**Point defects in crystals that contain silicon: calculated defect formation energy, outward shift of the neighbours, maximum shift of a host atom and maximum gap near the Fermi level**

Calculated values of the defect formation energy, outward shift of the neighbours, maximum shift of a host atom and maximum gap near the Fermi level for 12 point defects in crystals that contain silicon are summarized below. The calculations used PBEsol as implemented in the unnamed plane-wave code.

| crystal | crystal structure | defect | defect formation energy (eV) | mean outward shift of neighbours (Å) | max. shift of a host atom (Å) | max. gap near the Fermi level (eV) |
|---|---|---|---|---|---|---|
| SiO2 | Ima2 | O vacancy (site 3 of 3), cell of 35 atoms | 1.1 | -0.34 | 0.34 | 5.32 |
| K2SiF6 | Fm-3m | F vacancy, cell of 35 atoms | 6.3 | -0.06 | 0.06 | 4.85 |
| SiGe3O8 | C2 | O vacancy (site 3 of 4), cell of 23 atoms | 4.0 | -0.29 | 0.52 | 3.89 |
| Si2GeSnO8 | P1 | O vacancy (site 6 of 8), cell of 23 atoms | 3.9 | -0.30 | 0.62 | 3.21 |
| Hf2SiSnO8 | I-4m2 | Hf vacancy (4-fold site), cell of 23 atoms | 17.3 | -0.01 | 0.26 | 2.76 |
| Si3N4 | I-43d | N vacancy, cell of 55 atoms | 5.5 | -0.06 | 0.10 | 2.16 |
| SiGeSn2O8 | P2 | Ge-on-Si antisite, cell of 48 atoms | 3.0 | 0.08 | 0.10 | 2.04 |
| SiGe5N8 | Pm | Ge vacancy (site 1 of 5), cell of 27 atoms | 9.5 | 0.07 | 0.20 | 1.71 |
| MgZnSiO4 | Imma | Si-on-Mg antisite, cell of 28 atoms | 4.6 | 0.01 | 0.37 | 1.44 |
| SiC4 | R-3m | Si vacancy, cell of 69 atoms | 5.5 | -0.13 | 0.26 | 0.89 |
| HfSiC2 | P6_3mc | Si-on-C antisite (next to 1 Hf and 3 Si), +0.8% biaxial strain in the (0001) plane, cell of 32 atoms | 0.6 | 0.29 | 0.72 | 0.61 |
| SiC | P6_3mc | Si vacancy (site 3 of 3), cell of 47 atoms | 7.3 | 0.25 | 0.31 | 0.51 |

The largest outward shift of the neighbours in the table belongs to the Si-on-C antisite in HfSiC2 (0.29 Å), and the smallest to the O vacancy in SiO2 (-0.34 Å). As a rule, though not without exceptions, the crystals with the larger maximum gaps near the Fermi level show the smaller outward shifts of the neighbours. An example that departs from the trend is the Hf vacancy in Hf2SiSnO8. Its maximum gap near the Fermi level of 2.76 eV lies above the 0.89 eV of the Si vacancy in SiC4, yet its outward shift of the neighbours is larger: -0.01 Å against -0.13 Å.

The energies of the defects, which are neutral, are calculated for exchange of atoms with the pure elements.